# Ionisation energy and band gap of single layers

We calculated the ionisation energy and band gap of 8 single layers with PBE0@PBE, using GPAW. The results are summarized in the table. All geometries had been relaxed with PBE+D3(BJ) prior to the calculations reported here.

```
crystal   ionisation energy (eV)  band gap (eV)
ZrHfS4                       7.3          2.747
HfPtS4                       6.8          2.142
TaIrS4                       6.6          1.972
Bi2TeSe2                     6.6          2.310
WMoS4                        6.4          3.025
HfSe2                        6.3          1.978
MoSe2                        5.8          2.803
WMoTe4                       5.2          2.315
```

The band gap ranges from 1.972 eV for TaIrS4 to 3.025 eV for WMoS4. Knowing the band gap of a crystal here says little about its ionisation energy. A similar band gap does not mean a similar ionisation energy. For Bi2TeSe2 and WMoTe4, the band gap is 2.310 eV and 2.315 eV, while the ionisation energy is 6.6 eV and 5.2 eV.